**A table of phonon-limited resistivity at 300 K, Fermi velocity and maximum zone-centre phonon frequency without LO shift for crystals that contain silver**

Calculated phonon-limited resistivity at 300 K, Fermi velocity and maximum zone-centre phonon frequency without LO shift are given for 10 crystals that contain silver, using PBEsol as implemented in the unnamed plane-wave code.

| crystal | resistivity from phonons at 300 K (μΩ cm) | mean Fermi velocity (×10⁵ m/s) | max. phonon at Γ, no LO shift (cm⁻¹) |
|---|---|---|---|
| AlAgPtRu (F-43m) | 24 | 3.341 | 254.93 |
| TiCuAg (P3m1) | 44 | 3.371 | 242.70 |
| TiGa2Ag (P-6m2) | 30 | 3.724 | 276.81 |
| AgIrW2 (Pmm2) | 29 | 3.944 | 224.49 |
| AgPt3 (Cu3Au type) | 7 | 4.320 | 205.45 |
| Ag2AuSb (P-3m1) | 14 | 9.912 | 162.30 |
| AgAu2Sn (P4/mmm) | 11 | 10.121 | 154.63 |
| InAg (WC type) | 11 | 11.629 | 158.53 |
| InCuAg (half-Heusler) | 5 | 11.786 | 186.30 |
| AgAu (P4/mmm) | 2 | 11.819 | 164.89 |

Among all entries, AgAu has the highest Fermi velocity at 11.819 ×10⁵ m/s, while AlAgPtRu has the lowest at 3.341 ×10⁵ m/s. A higher Fermi velocity mostly goes with a lower phonon-limited resistivity at 300 K, though not in every case. For TiGa2Ag and AlAgPtRu, the trend is reversed: 3.724 ×10⁵ m/s against 3.341 ×10⁵ m/s in Fermi velocity, but 30 μΩ cm against 24 μΩ cm in phonon-limited resistivity at 300 K, so the phonon-limited resistivity at 300 K of TiGa2Ag is higher. On average, Fermi velocity is 10.617 ×10⁵ m/s for the 3 crystals that contain gold and 6.016 ×10⁵ m/s for the rest.